Minimum direct gap and mean nearest-neighbour distance of sheets that contain iodine

All entries are calculated values: the minimum direct gap and mean nearest-neighbour distance of 15 sheets that contain iodine, computed with PBEsol using GPAW 26.7.0.

```
crystal,minimum direct gap (eV),mean nearest-neighbour distance (Å)
BaIBr,4.601,3.283
KI,4.130,3.454
RbI,4.010,3.602
PbIBr,2.968,3.089
MgGeI4,2.578,2.925
SnIBr,2.576,3.039
GeI2,2.474,2.979
CuI,2.067,2.579
HgI2,1.951,2.815
Sb2PICl2,1.092,2.642
In2SbI,1.082,2.953
Cd2Sn2P2IBr,0.992,2.721
Sn2Pb2P2IBr,0.783,2.714
LaYGeI2,0.366,3.046
In2PICl2,0.152,2.643
```

No crystal in the table exceeds the mean nearest-neighbour distance of RbI (3.602 Å), and none falls below that of CuI (2.579 Å). A larger mean nearest-neighbour distance is, for most entries, accompanied by a larger minimum direct gap. Compared with CuI, LaYGeI2 combines a larger mean nearest-neighbour distance (3.046 Å versus 2.579 Å) with a smaller minimum direct gap (0.366 eV versus 2.067 eV), contrary to the tendency stated above. For SnIBr and LaYGeI2, the mean nearest-neighbour distance is almost the same (3.039 Å versus 3.046 Å), whereas the minimum direct gap differs clearly (2.576 eV versus 0.366 eV).